## Mean nearest-neighbour distance, density and density of states near the Fermi level calculated for crystals of space group C2/m that contain iridium

The values in the table were obtained from PBEsol calculations in VASP 6.6.1 and cover the mean nearest-neighbour distance, density and density of states near the Fermi level of 15 crystals of space group C2/m that contain iridium. No calculation was needed for the mean atomic mass, which followed from the formula.

| crystal | mean nearest-neighbour distance (Å) | density (g/cm³) | mean atomic mass (u) | DOS within 0.2 eV of the Fermi level (states/eV per atom) |
|---|---|---|---|---|
| Ta2Co3IrRu2 | 2.64 | 14.697 | 117 | 0.980 |
| Au3Pd2Ir | 2.78 | 17.642 | 166 | 0.930 |
| RhIr3 | 2.69 | 20.254 | 170 | 0.972 |
| AgIrRu2 | 2.65 | 14.595 | 126 | 1.329 |
| AgPt2Ir | 2.72 | 18.988 | 173 | 1.356 |
| Co3NiIr2 | 2.50 | 14.539 | 103 | 1.331 |
| Al3Cu3Ir2 | 2.46 | 10.457 | 82 | 0.301 |
| Al3Ir | 2.61 | 7.827 | 68 | 0.309 |
| CoIr | 2.52 | 17.093 | 126 | 1.277 |
| IrGe | 2.50 | 13.840 | 132 | 0.357 |
| IrRu | 2.66 | 17.777 | 147 | 0.899 |
| NiIr7 | 2.67 | 21.258 | 176 | 1.090 |
| Co5Ir | 2.44 | 12.139 | 81 | 1.375 |
| Ir6Ru | 2.69 | 21.305 | 179 | 0.893 |
| Ni2Ir3 | 2.54 | 18.123 | 139 | 1.371 |

The highest density in the table was found for Ir6Ru (21.305 g/cm³), the lowest density for Al3Ir (7.827 g/cm³). Across the table, the mean atomic mass was generally higher for crystals whose density was higher.

Comparing Ta2Co3IrRu2 with IrGe went against the tendency: the density of Ta2Co3IrRu2 was higher (14.697 g/cm³ against 13.840 g/cm³), yet its mean atomic mass was lower (117 u against 132 u). IrGe had heavier atoms than Ta2Co3IrRu2 and was still less dense. The reason was the volume per atom, which was 15.9 Å³ for IrGe and 13.2 Å³ for Ta2Co3IrRu2. Ni2Ir3 and Au3Pd2Ir were a further exception: Ni2Ir3 had the higher density of the two (18.123 g/cm³ against 17.642 g/cm³), yet its mean atomic mass was lower than that of Au3Pd2Ir (139 u against 166 u).